Computed formation energy, elastic constant C12 and elastic constant C13 of crystals of space group R3m

The values of formation energy, elastic constant C12 and elastic constant C13 shown here for 10 crystals of space group R3m come from PET-MAD-S 1.6 calculations carried out in UPET.

```
crystal,formation energy (eV/atom),C12 (GPa),C13 (GPa)
VGe2B,0.33,100.26,84
Si4PbC5,0.20,99.78,70
B5SbAsP3,-0.16,67.98,42
Ga3In2Sb5,-0.22,27.12,24
Al2In3Sb3As2,-0.29,33.13,29
Al2GaInBP5,-0.36,52.41,43
AlGa4As4N,-0.36,86.24,37
Al4In4Sb3AsP4,-0.37,40.29,32
ZrNb3WC5,-0.60,176.17,190
Be4CdS5,-1.07,49.25,40
```

Broadly speaking, crystals whose elastic constant C13 is higher mostly have a higher elastic constant C12 too. This does not hold for Al2GaInBP5 and AlGa4As4N. The elastic constant C13 of Al2GaInBP5 is higher (43 GPa against 37 GPa), but its elastic constant C12 of 52.41 GPa is lower than the 86.24 GPa of AlGa4As4N. Taking only the 4 crystals that contain indium, the mean elastic constant C12 is 38.24 GPa. For the others it is 96.61 GPa. In this set, Ga3In2Sb5 has the lowest elastic constant C12, at 27.12 GPa, and ZrNb3WC5 the highest elastic constant C12, at 176.17 GPa.